The table below lists the elastic constant C33, elastic constant C13, minimum optical phonon frequency and Young's modulus of 13 crystals that contain molybdenum, calculated with PET-OMat-S in UPET 0.3.1.

```
crystal      structure  C33 (GPa)  C13 (GPa)  min. optical phonon at Γ (cm⁻¹)  Young's modulus (GPa)
AlCo6Mo         P4/mmm      250.0        153                           159.08                    247
MoSnO4          I4_1md      386.6        145                           123.89                    197
CoNiMoSi3          R3m      260.8        140                           119.49                    169
TiTaMo2         P4/mmm      264.4        148                           110.93                     61
Ti2VMoSi8       P4/mmm      285.6         91                           102.89                    222
NbRuMo2O10        P4mm      202.4         56                            90.84                    135
ZrHfMo4N6         P3m1      637.0        217                            81.55                    440
VCo2MoSb4        P-6m2      202.7        107                            78.14                    149
Zr2Fe8WMo         P3m1      233.0         79                            59.05                    150
Ta3Mo3Si2C4       P3m1      350.0        192                            58.04                    331
CoPt2Mo3Si3       P3m1      273.6        138                            48.24                    104
HfNb3Mo2C3        P3m1      369.7        133                            45.08                    234
Y2MoGeS8         I-4m2      126.8         36                           -47.63                     54
```

Where the elastic constant C33 is higher, the elastic constant C13 is in most cases higher too. This does not hold for HfNb3Mo2C3 and AlCo6Mo. The elastic constant C33 of HfNb3Mo2C3 is higher (369.7 GPa against 250.0 GPa), while its elastic constant C13 is lower (133 GPa against 153 GPa).

An exception of the same kind is Ti2VMoSi8 compared with CoNiMoSi3. Here Ti2VMoSi8 has the higher elastic constant C33 (285.6 GPa against 260.8 GPa for CoNiMoSi3), and its elastic constant C13 is nevertheless lower (91 GPa against 140 GPa). For elastic constant C33, the extremes are ZrHfMo4N6 with 637.0 GPa and Y2MoGeS8 with 126.8 GPa.

A negative value in the frequency columns marks an imaginary frequency. Such a value shows that the structure, in this form, is not stable.